This table collects calculated effective electron mass and band gap for 6 crystals of space group Imm2. The calculations were carried out in GPAW with PBEsol. Unlike the other columns, the mean atomic mass comes straight from the formula rather than from the calculations.

| crystal | electron mass (mₑ) | band gap (eV) | mean atomic mass (u) |
|---|---|---|---|
| Cs4SnTeS3 | 0.640 | 1.82 | 97 |
| Al2In3As5 | 0.034 | 0.33 | 77 |
| Sn2SeS3 | 0.367 | 0.58 | 69 |
| Si3Ge7 | 0.251 | 0.41 | 59 |
| CsInP2S6 | 0.750 | 1.30 | 50 |
| Ga2B3P5 | 0.359 | 0.39 | 33 |

Of the crystals in the table, Cs4SnTeS3 has the largest band gap (1.82 eV) and Al2In3As5 has the smallest band gap (0.33 eV). The data suggest that the effective electron mass tends to increase with the band gap, even if not every crystal follows this. Cs4SnTeS3 and CsInP2S6 are a case where the tendency fails, since Cs4SnTeS3 has the larger band gap (1.82 eV compared with 1.30 eV) but an effective electron mass that is smaller (0.640 mₑ compared with 0.750 mₑ).